The following table gives calculated values for 7 films with (11-20) faces that contain phosphorus. The surface energy and mean nearest-neighbour distance were computed with PET-OMAD-S, and all runs were performed with UPET 0.3.1.

| crystal | crystal structure | film | surface energy (J/m²) | mean nearest-neighbour distance (Å) |
|---|---|---|---|---|
| Ti2PN(11-20) | R-3m | 4.8 Å | 1.868 | 2.16 |
| B3SbP2(11-20) | P3m1 | 8.5 Å | 1.388 | 1.97 |
| Al2Ga3P5(11-20) | R3m | 3.9 Å | 0.774 | 2.29 |
| In2AsP(11-20) | R3m | 8.5 Å | 0.587 | 2.56 |
| AlGa2P3(11-20) | P3m1 | 3.9 Å | 0.767 | 2.29 |
| GaInP2(11-20) | P3m1 | 6.1 Å | 0.690 | 2.38 |
| Al3In2As3P2(11-20) | R3m | 4.0 Å | 0.615 | 2.41 |

The highest surface energy in the table belongs to Ti2PN(11-20) (1.868 J/m²), the lowest to In2AsP(11-20) (0.587 J/m²). The table shows a tendency for the mean nearest-neighbour distance to decrease as the surface energy increases, though not without exceptions. Ti2PN(11-20) and B3SbP2(11-20) form an exception: the higher surface energy belongs to Ti2PN(11-20) (1.868 J/m², compared with 1.388 J/m²), whereas its mean nearest-neighbour distance (2.16 Å) is larger than that of B3SbP2(11-20) (1.97 Å). A distinction can be drawn between the 3 crystals that contain indium, with a mean surface energy of 0.631 J/m², and the rest, with 1.199 J/m².